# Table of effective electron masses for crystals of three elements

This entry covers 9 crystals of three elements. Their effective electron masses were calculated with LDA, using SIESTA 5.4.2. PBE was used for the preceding structure relaxation. The mean atomic mass is given for reference. It follows from the formula alone.

```
crystal  structure  mean atomic mass (u)  electron mass (mₑ)
Li4B2O5       C2/c                 11.76                 0.8
Li5TiP3       C2/c                 19.50                 0.6
Si2SnO6       C222                 30.10                 1.8
ZrTiO4    I4_1/amd                 33.85                 1.2
Sc2InN3       Immm                 41.13                 0.4
TiWO5       Pmn2_1                 44.53                 0.8
ScIn3O6        R-3                 48.54                 0.2
Ta3B3N8         Pm                 49.10                 1.2
BaPt2S3   P4_12_12                103.95                 1.0
```

These data show no clear trend of mean atomic mass with effective electron mass. Si2SnO6 has the largest effective electron mass in the table, at 1.8 mₑ. ScIn3O6 has the smallest, at 0.2 mₑ.